# Calculated formation energy, longitudinal speed of sound, shear modulus and elastic constant C11 for crystals that contain germanium

For 6 crystals that contain germanium we calculated the formation energy, longitudinal speed of sound, shear modulus and elastic constant C11 with LDA in the unnamed plane-wave code, and the table collects the results.

```
crystal        structure  formation energy (eV/atom)  longitudinal speed of sound (km/s)  shear modulus (GPa)  C11 (GPa)
Si7Ge8Sn           F-43m                       0.038                                 5.9                   54        134
ScNbSiGeO8         I-4m2                      -2.953                                 8.7                   99        398
Zn2Ge       antifluorite                       0.102                                 3.9                   15         92
LaNbGe2O8          I-4m2                      -2.547                                 7.0                   65        333
WGe2              I4/mmm                      -0.033                                 5.7                  151        357
Ti2Pt2SiGe         P-4m2                      -0.961                                 5.3                   71        292
```

Of all the crystals here, Zn2Ge has the highest formation energy, at 0.102 eV/atom, and ScNbSiGeO8 has the lowest, at -2.953 eV/atom. As a rough pattern, crystals with a higher elastic constant C11 tend to have a lower formation energy, though not every pair follows it. One pair that breaks the pattern is WGe2 and LaNbGe2O8. The elastic constant C11 of WGe2 is 357 GPa and that of LaNbGe2O8 is 333 GPa, yet the formation energy of WGe2, -0.033 eV/atom, is higher than the -2.547 eV/atom of LaNbGe2O8.

Keep in mind that a calculation of this kind cannot show whether each of these crystals can actually be made. Some of them exist only on paper.